### Calculated values of mean nearest-neighbour distance, layer spacing and energy above the bulk for sheets that contain platinum

Using VASP, we computed the mean nearest-neighbour distance, layer spacing and energy above the bulk of 6 sheets that contain platinum at the r2SCAN+D3(BJ) level. The results are listed in the table.

| crystal | form | mean nearest-neighbour distance (Å) | layer spacing (Å) | energy above the bulk (J/m²) |
|---|---|---|---|---|
| HfPtTeSe3 | 2 layers | 2.57 | 6.1860 | 0.43 |
| TiPtTe2Se2 | 3 layers | 2.54 | 6.2213 | 0.44 |
| PtSn2Se5S | 2 layers | 2.50 | 6.1070 | 0.31 |
| PdPtTeS | 3 layers | 2.47 | 6.3154 | 0.80 |
| Pt2SnS6 | 2 layers | 2.41 | 5.7270 | 0.33 |
| PdPt3S8 | 2 layers | 2.38 | 5.5219 | 0.40 |

Of all entries, the energy above the bulk is highest for PdPtTeS, at 0.80 J/m², and lowest for PtSn2Se5S, at 0.31 J/m². In general, the energy above the bulk increases with the layer spacing, so that a larger layer spacing mostly goes along with a higher energy above the bulk. For PtSn2Se5S and PdPt3S8 the trend is reversed: PtSn2Se5S has the larger layer spacing of the two (6.1070 Å against 5.5219 Å), while its energy above the bulk is lower (0.31 J/m² against 0.40 J/m²). The 3 crystals that contain tellurium have a mean energy above the bulk of 0.56 J/m², compared with 0.35 J/m² for the remaining crystals.